## Calculated formation energy and density of states near the Fermi level, crystals that contain nickel

For 8 crystals that contain nickel, the formation energy and density of states near the Fermi level were calculated with r2SCAN using VASP 6.6.1. The results are tabulated below.

```
crystal    structure  formation energy (eV/atom)  DOS within 0.2 eV of the Fermi level (states/eV per atom)
NiPd           P-3m1                        0.09                                                        1.5
Co3Ni3Ru         R3m                        0.10                                                        1.1
NiMo          P4/mmm                        0.05                                                        1.0
SrNi2BiP        I4mm                       -0.57                                                        0.8
Ni2Cu7         P-31m                        0.02                                                        0.5
Ni3Cu3Sb2       Pmm2                       -0.01                                                        0.5
NiPtSiGe      P2_1/m                       -0.49                                                        0.4
NiPdSiGe        P2_1                       -0.27                                                        0.3
```

At the top of the range for formation energy stood Co3Ni3Ru with 0.10 eV/atom, and at the bottom stood SrNi2BiP with -0.57 eV/atom. In most cases, a crystal with a higher formation energy also showed a higher density of states near the Fermi level. One case ran the other way: NiPdSiGe, with the higher formation energy (-0.27 eV/atom against -0.57 eV/atom for SrNi2BiP), had a density of states near the Fermi level of 0.3 states/eV per atom, lower than the 0.8 states/eV per atom of SrNi2BiP.